A table of band gap, density and mean nearest-neighbour distance for crystals that contain magnesium

The following table collects band gap, density and mean nearest-neighbour distance for 15 crystals that contain magnesium. These are calculated values, obtained with PBEsol using VASP 6.6.1.

<table>
<tr><th>crystal</th><th>band gap (eV)</th><th>density (g/cm³)</th><th>mean nearest-neighbour distance (Å)</th></tr>
<tr><td>SrMg2Pb (P4/mmm)</td><td>0.00</td><td>4.8</td><td>3.276</td></tr>
<tr><td>LuMg6Sc (P-6m2)</td><td>0.00</td><td>3.3</td><td>3.157</td></tr>
<tr><td>LaMg2Mn (P4/mmm)</td><td>0.00</td><td>4.5</td><td>2.944</td></tr>
<tr><td>Y4Mg2Ge3Sb (Amm2)</td><td>0.00</td><td>5.5</td><td>2.779</td></tr>
<tr><td>MgAuPt4 (P-6)</td><td>0.00</td><td>18.0</td><td>2.751</td></tr>
<tr><td>Mg5Te4S (R3m)</td><td>1.79</td><td>3.6</td><td>2.678</td></tr>
<tr><td>Mg3V2As3 (R32)</td><td>0.00</td><td>4.9</td><td>2.613</td></tr>
<tr><td>MgCu2 (I4_1/amd)</td><td>0.00</td><td>6.0</td><td>2.592</td></tr>
<tr><td>Mg3ZnS4 (C2/m)</td><td>1.66</td><td>3.3</td><td>2.552</td></tr>
<tr><td>MgCd7Se2S6 (P3m1)</td><td>0.76</td><td>4.7</td><td>2.526</td></tr>
<tr><td>Mg3Zn3Cd2Se8 (Cmm2)</td><td>1.42</td><td>4.6</td><td>2.511</td></tr>
<tr><td>LiMgF3 (cubic perovskite)</td><td>5.91</td><td>2.5</td><td>2.091</td></tr>
<tr><td>Mg2CrMoN4 (P-3m1)</td><td>0.00</td><td>5.8</td><td>2.071</td></tr>
<tr><td>Li2MgZnH6 (Fm-3m)</td><td>0.52</td><td>1.9</td><td>1.939</td></tr>
<tr><td>MgTaVO6 (Amm2)</td><td>1.79</td><td>4.2</td><td>1.796</td></tr>
</table>

The density ranges from 1.9 g/cm³ for Li2MgZnH6 to 18.0 g/cm³ for MgAuPt4. If we compare the band gap with the density, we see a general tendency for a larger band gap to come with a lower density. An exception is MgCd7Se2S6. Its band gap (0.76 eV) is larger than that of LuMg6Sc (0.00 eV), while its density (4.7 g/cm³) is higher than that of LuMg6Sc (3.3 g/cm³). It is worth remembering that PBEsol usually gives band gaps smaller than those found by measurement.